**Table of distance to the site's neighbours, density of states near the Fermi level and substitution energy for fluorine-doped crystals that contain nitrogen**

For 8 fluorine-doped crystals that contain nitrogen, I calculated the distance to the site's neighbours, density of states near the Fermi level and substitution energy with PBE as implemented in VASP 6.6.1. The results are collected in the following table.

| crystal | crystal structure | defect | mean distance to neighbours (Å) | DOS within 0.4 eV of the Fermi level (states/eV per atom) | substitution energy (eV) |
|---|---|---|---|---|---|
| Zr6CN3 | R3 | F-doped, cell of 30 atoms | 2.41 | 0.527 | -0.4 |
| Ta2AlMoN2 | P4mm | F-doped, cell of 24 atoms | 2.39 | 0.484 | 0.5 |
| W3MoN4 | P-6m2 | F-doped, cell of 24 atoms | 2.39 | 0.458 | 0.9 |
| ZrTiN2 | R-3m | F-doped, cell of 28 atoms | 2.41 | 0.419 | -0.5 |
| Ti3CN2 | P-3m1 | F-doped, cell of 24 atoms | 2.31 | 0.381 | -0.5 |
| HfTi3CN3 | P4/mmm | F-doped, cell of 32 atoms | 2.41 | 0.375 | -1.5 |
| TaW2N3 | P-6m2 | F-doped, cell of 24 atoms | 2.38 | 0.374 | 1.3 |
| Zr2NbN3 | P-3m1 | F-doped, cell of 24 atoms | 2.46 | 0.374 | 0.5 |

I could not identify a clear trend linking the substitution energies to the densities of states near the Fermi level in this set. The 3 crystals that contain titanium have a mean density of states near the Fermi level of 0.392 states/eV per atom, compared with 0.443 states/eV per atom for the others. The defect energies are for neutral defects, taking the pure elements as the source and sink of exchanged atoms.